The table lists 10 crystals that contain gallium. For each, the estimated Vickers hardness and Poisson's ratio come from SevenNet-0 calculations run in SevenNet.

```
crystal             estimated Vickers hardness (GPa)  Poisson's ratio
GaIn3P4 (P-43m)                                 4.16            0.298
Al3GaIn2P5N (P31m)                              4.58            0.332
Ga2In2SbP3 (Cm)                                 2.95            0.324
GaIn3As4 (P-43m)                                3.03            0.309
GaBAs2 (I-42d)                                  4.80            0.326
GaIn3Sb4 (P-43m)                                1.89            0.347
Ga3InSb2P2 (R3m)                                2.86            0.321
GaAlSb2 (R3m)                                   2.54            0.335
Ga4PN3 (P-43m)                                  6.20            0.300
AlGa3InN5 (Imm2)                               12.19            0.294
```

The Poisson's ratio is highest for GaIn3Sb4 (0.347) and lowest for AlGa3InN5 (0.294). On the whole, the estimated Vickers hardness is lower where the Poisson's ratio is higher. Al3GaIn2P5N and Ga3InSb2P2 go against this. The Poisson's ratio of Al3GaIn2P5N is higher (0.332 against 0.321), but its estimated Vickers hardness is higher (4.58 GPa against 2.86 GPa). Of the crystals, 4 contain antimony. Their mean Poisson's ratio is 0.332, that of the others 0.310. With one element replaced by the next down its group, the Poisson's ratio rises throughout: GaIn3P4 0.298, GaIn3As4 0.309, GaIn3Sb4 0.347.